### Computed work function and density of states near the Fermi level of films that contain niobium

We report work function and density of states near the Fermi level of 10 films that contain niobium, all computed with LDA using VASP. The underlying crystal structures were obtained by relaxation with PBE.

```
crystal         crystal structure    film  work function (eV)  DOS within 0.2 eV of the Fermi level (states/eV per atom)
Nb2AsP(010)                  Imm2   5.2 Å               4.657                                                        1.0
Nb3Te4(0001)               P6_3/m   9.1 Å               4.697                                                        0.9
NbWMo2(010)                  Cmm2   9.1 Å               4.841                                                        0.8
NbMo(010)                    Cmmm   9.1 Å               4.735                                                        1.0
NbPS(001)                    Immm   6.0 Å               5.330                                                        0.5
HfNbO4(001)                P2_1/c   8.0 Å               3.897                                                        0.6
NbP(11-20)                WC type  10.0 Å               4.311                                                        0.6
Nb3W2Mo(11-20)               P3m1   9.1 Å               4.753                                                        0.9
NbPdSi(001)                  Pnma  15.0 Å               4.492                                                        0.7
NbNiSi(101)              P4_2/mmc  13.2 Å               3.777                                                        0.9
```

Crystals that contain molybdenum (3 in total) average 0.9 states/eV per atom in density of states near the Fermi level, the others 0.7 states/eV per atom. Here the work function does not follow the density of states near the Fermi level in any evident way.